### Computed defect formation energy and maximum shift of a host atom for point defects in crystals that contain titanium

Calculations with MACE at the MACE-MPA-0+D3(BJ) level yielded the defect formation energy and maximum shift of a host atom reported below for 14 point defects in crystals that contain titanium.

<table>
<tr><th>crystal</th><th>crystal structure</th><th>defect</th><th>defect formation energy (eV)</th><th>max. shift of a host atom (Å)</th></tr>
<tr><td>ZrTiO4</td><td>I-4m2</td><td>Zr vacancy, +1.6% biaxial strain in the (001) plane, cell of 29 atoms</td><td>15.32</td><td>0.32</td></tr>
<tr><td>ZrTi3O8</td><td>Cmmm</td><td>Ti vacancy (site 2 of 2), cell of 23 atoms</td><td>14.77</td><td>0.25</td></tr>
<tr><td>BaSrTi2O6</td><td>Cm</td><td>Ti vacancy (site 2 of 2), cell of 29 atoms</td><td>14.15</td><td>0.22</td></tr>
<tr><td>Ba3HfTi2O9</td><td>Pmm2</td><td>Ba vacancy (site 2 of 2), cell of 29 atoms</td><td>9.02</td><td>0.11</td></tr>
<tr><td>Hf3TiO8</td><td>C222</td><td>O vacancy (site 1 of 3), cell of 35 atoms</td><td>5.84</td><td>0.19</td></tr>
<tr><td>BaSrZrTiO6</td><td>F-43m</td><td>O vacancy, cell of 29 atoms</td><td>5.63</td><td>0.15</td></tr>
<tr><td>ZrHfTi2S8</td><td>P3m1</td><td>Ti vacancy (site 2 of 2), cell of 35 atoms</td><td>5.23</td><td>0.73</td></tr>
<tr><td>KLaTi2O6</td><td>Amm2</td><td>K vacancy, cell of 39 atoms</td><td>3.87</td><td>0.22</td></tr>
<tr><td>HfTiN2Cl2</td><td>Pmm2</td><td>Cl vacancy (next to 2 Ti), cell of 23 atoms</td><td>2.85</td><td>0.22</td></tr>
<tr><td>TiO2</td><td>C2/m</td><td>Ti vacancy (5-fold site), cell of 35 atoms</td><td>2.40</td><td>1.25</td></tr>
<tr><td>HfTi3O8</td><td>P2/m</td><td>O interstitial, cell of 25 atoms</td><td>2.21</td><td>0.28</td></tr>
<tr><td>TiSnSeS3</td><td>P3m1</td><td>Se vacancy, cell of 23 atoms</td><td>1.34</td><td>0.57</td></tr>
<tr><td>ZrTiPb2O6</td><td>P4mm</td><td>Li interstitial, cell of 31 atoms</td><td>-0.50</td><td>0.55</td></tr>
<tr><td>Hf3TiSe4S4</td><td>P3m1</td><td>S-on-Se antisite (site 1 of 4), cell of 48 atoms</td><td>-0.52</td><td>0.02</td></tr>
</table>

The defect formation energy ranges from -0.52 eV for the S-on-Se antisite in Hf3TiSe4S4 to 15.32 eV for the Zr vacancy in ZrTiO4. The data do not reveal a clear dependence of the defect formation energy on the maximum shift of a host atom.

We treat the defects as neutral and give their energies for the exchange of atoms with the pure elements.